## Band gap, ionisation energy and electron affinity computed for a set of single layers

The values of band gap, ionisation energy and electron affinity shown here for 9 single layers were obtained from calculations with PBE+D3, run in GPAW. Before these calculations, all structures were relaxed with r2SCAN+D3(BJ).

| crystal | band gap (eV) | ionisation energy (eV) | electron affinity (eV) |
|---|---|---|---|
| Sb4Te3Se3 | 0.6 | 4.91 | 4.29 |
| BiSbTe2Se | 0.8 | 4.96 | 4.17 |
| BiSbTe3 | 0.9 | 4.97 | 4.09 |
| AuBr | 2.2 | 5.06 | 2.85 |
| As2Se3 | 1.9 | 5.15 | 3.25 |
| GaTeCl | 2.4 | 6.57 | 4.17 |
| SnS2 | 1.6 | 6.79 | 5.14 |
| CdCl2 | 4.0 | 7.95 | 3.94 |
| PbF4 | 2.9 | 10.52 | 7.66 |

Knowing the ionisation energy of a crystal in this set says little about its electron affinity.